The change in volume per atom and distance to the site's neighbours given here for 9 point defects in crystals that contain carbon are results of LDA calculations run in CP2K.

```
crystal   crystal structure                                          defect  change in volume (%)  mean distance to neighbours (Å)
C                      R-3m                                         6.25% N                 -2.37                             1.40
BAsC2                  Pmm2  12.5% O, +1% biaxial strain in the (100) plane                  5.66                             2.06
TiSi5C6                P3m1                                         16.7% B                  2.57                             2.07
SnC                  P6_3mc                                           25% N                  1.38                             2.15
Si2Ge5C                P3m1                                          20% In                  4.64                             2.17
CrMo3CN3               P3m1                       O-doped, cell of 32 atoms                  0.01                             2.20
Si6Ge5C                  Cm                                         6.67% P                 -1.14                             2.29
Si3C                   P3m1                                           25% P                  9.22                             2.34
Si4C                  I-4m2                                         2.5% Sb                  1.17                             2.45
```

Among these crystals, the change in volume per atom is largest for Si3C with 25% P (9.22 %) and smallest for C with 6.25% N (-2.37 %). The distance to the site's neighbours and the change in volume per atom appear unrelated across these crystals.